Ionisation energy and minimum direct gap of films that contain silicon

Below are the ionisation energy and minimum direct gap for 6 films that contain silicon. All values were calculated with HSE06@PBE using GPAW. Structures were not relaxed with the method used here but earlier, with PBEsol.

| crystal | crystal structure | film | ionisation energy (eV) | minimum direct gap (eV) |
|---|---|---|---|---|
| ZnSiN2(11-20) | R3m | 7.6 Å | 6.5 | 2.579 |
| Si2N2O(010) | Cmc2_1 | 11.0 Å | 7.5 | 4.758 |
| Si2CN4(010) | P2_1/m | 6.9 Å | 6.1 | 2.177 |
| Si5S2O8(100) | – | 10 Å, S at the surface | 5.0 | 2.681 |
| SiO2(001) | P4_32_12 | 5.3 Å | 9.0 | 5.309 |
| In2Si2O7(110) | C2/m | 15.6 Å | 8.7 | 4.391 |

In most cases, a crystal with a higher ionisation energy also has a larger minimum direct gap. Against this tendency, ZnSiN2(11-20) has a higher ionisation energy than Si5S2O8(100) (6.5 eV against 5.0 eV) and still a smaller minimum direct gap (2.579 eV against 2.681 eV). The ionisation energy ranges from 5.0 eV for Si5S2O8(100) to 9.0 eV for SiO2(001).